### Computed values for crystals with the bcc structure: mean nearest-neighbour distance and density

Calculations with CHGNet 0.3.0 in the chgnet package give the mean nearest-neighbour distance and density of the 9 crystals with the bcc structure listed in the table below.

\begin{tabular}{lrr}
\hline
crystal & mean nearest-neighbour distance (Å) & density (g/cm³) \\
\hline
K & 4.54 & 0.904 \\
Na & 3.65 & 1.023 \\
Ti & 2.83 & 4.546 \\
La & 3.65 & 6.152 \\
Sn & 3.31 & 7.093 \\
Mn & 2.42 & 8.336 \\
Ni & 2.41 & 9.019 \\
Pt & 2.75 & 20.233 \\
Ir & 2.70 & 21.127 \\
\hline
\end{tabular}

- The largest mean nearest-neighbour distance in the table belongs to K (4.54 Å), the smallest to Ni (2.41 Å).
- Crystals with a larger mean nearest-neighbour distance tend to have a lower density, though the rule is not without exceptions.
- Exceptions exist, and Pt and Mn provide one. Although Pt has the larger mean nearest-neighbour distance of the two, 2.75 Å against 2.42 Å, its density of 20.233 g/cm³ is higher than that of Mn, 8.336 g/cm³.
- The same kind of exception appears when Ir is set beside Ni. Here Ir has the larger mean nearest-neighbour distance (2.70 Å, compared with 2.41 Å), and yet its density is higher (21.127 g/cm³, compared with 9.019 g/cm³).